Calculated minimum direct gaps for crystals of three elements

We calculated the minimum direct gaps of 9 crystals of three elements with TPSS, using VASP 6.6.1. The results are shown in the table below. Before these calculations, the crystal structures had been relaxed with HSE06. The column with the mean atomic mass is different from the others, because it depends only on the formula and not on any calculation.

```
crystal  structure  minimum direct gap (eV)  mean atomic mass (u)
ZrGeO4      I4_1/a                      4.3                 37.98
LaNbO4        C2/c                      4.1                 49.30
LiNbO3         R3c                      3.8                 29.57
AlAgS2       I-42d                      2.1                 49.74
InAlN2      Pna2_1                      1.6                 42.45
Si6GeC5       P31m                      1.5                 25.10
Mg2AsP7         P1                      0.7                 34.04
Mg3BN3      P4/mmm                      0.6                 17.96
AgInTe2      I-42d                      0.3                119.47
```

Among these crystals, the minimum direct gap is largest for ZrGeO4, where it reaches 4.3 eV. It is smallest for AgInTe2, at 0.3 eV. If we compare the minimum direct gap with the mean atomic mass, no clear pattern appears. Knowing one of them here does not tell us much about the other.